Here are change in volume per atom, maximum atomic spin moment and distance to the site's neighbours of 7 chromium-doped crystals that contain nitrogen. Every number comes from a PBEsol calculation in the unnamed plane-wave code.

\begin{tabular}{lrrrrr}
\hline
crystal & crystal structure & defect & change in volume (\%) & max. spin moment of an atom (μB) & mean distance to neighbours (Å) \\
\hline
GaN & zinc blende & Cr-doped, cell of 54 atoms & 0.1 & 2.216 & 1.930 \\
HfNb3Mo2N6 & P3m1 & Cr-doped, cell of 48 atoms & -0.2 & 1.934 & 2.208 \\
TiN & rock salt & Cr-doped, cell of 32 atoms & -0.6 & 1.859 & 2.076 \\
WN & WC type & Cr-doped, cell of 36 atoms & -0.7 & 1.765 & 2.194 \\
Hf3N4 & I-43d & Cr-doped, cell of 28 atoms & -0.9 & 1.762 & 2.272 \\
MoN & WC type & Cr-doped, cell of 36 atoms & -0.9 & 1.350 & 2.141 \\
HfWN2 & P-6m2 & Cr-doped, cell of 36 atoms & -1.0 & 0.632 & 2.136 \\
\hline
\end{tabular}

Sorting by maximum atomic spin moment roughly sorts by change in volume per atom as well, with a larger maximum atomic spin moment usually meaning a larger change in volume per atom. The largest change in volume per atom in the table belongs to Cr-doped GaN (0.1 %), the smallest to Cr-doped HfWN2 (-1.0 %).